How crystals that contain tungsten compare in elastic constant C33, Young's modulus and Poisson's ratio

The elastic constant C33, Young's modulus and Poisson's ratio of 15 crystals that contain tungsten fill the table below. None of these numbers is measured. The unnamed code computes them all with PBE.

```
crystal            C33 (GPa)  Young's modulus (GPa)  Poisson's ratio
Ta5W2C7 (R-3m)           559                 491.36            0.255
HfWC2 (P4/mmm)           686                 487.93            0.226
TaWMoN3 (R3)             725                 473.15            0.276
WMoC (I-4m2)             484                 446.23            0.248
W2MoN3 (I4/mmm)          585                 438.94            0.285
WN (WC type)             694                 432.29            0.308
TaW3Si8 (I4/mmm)         497                 388.46            0.189
NbCr2WN2 (P4/nmm)        504                 350.88            0.305
AlCo2W (P4/mmm)          338                 345.72            0.247
WGe2 (I4/mmm)            353                 316.80            0.194
Cr7W6 (R-3m)             467                 272.59            0.339
W2SiC (P4/mmm)           487                 207.56            0.358
WPb2 (P6_422)            181                  82.44            0.351
SrWO4 (I4_1/amd)         130                  58.93            0.334
WPbO4 (I4_1/amd)         126                  46.20            0.373
```

Crystals with a higher elastic constant C33 mostly have a higher Young's modulus as well. With an elastic constant C33 of 694 GPa, WN outranks Ta5W2C7 at 559 GPa. Its Young's modulus, however, comes out lower: 432.29 GPa for WN against 491.36 GPa for Ta5W2C7. NbCr2WN2 likewise defies the tendency when set against WMoC. Its elastic constant C33 reaches 504 GPa, while WMoC stops at 484 GPa. Yet the Young's modulus of NbCr2WN2, 350.88 GPa, is lower than that of WMoC, 446.23 GPa. The mean Young's modulus reaches 452.77 GPa in the 3 crystals that contain molybdenum and 290.10 GPa in the remaining crystals.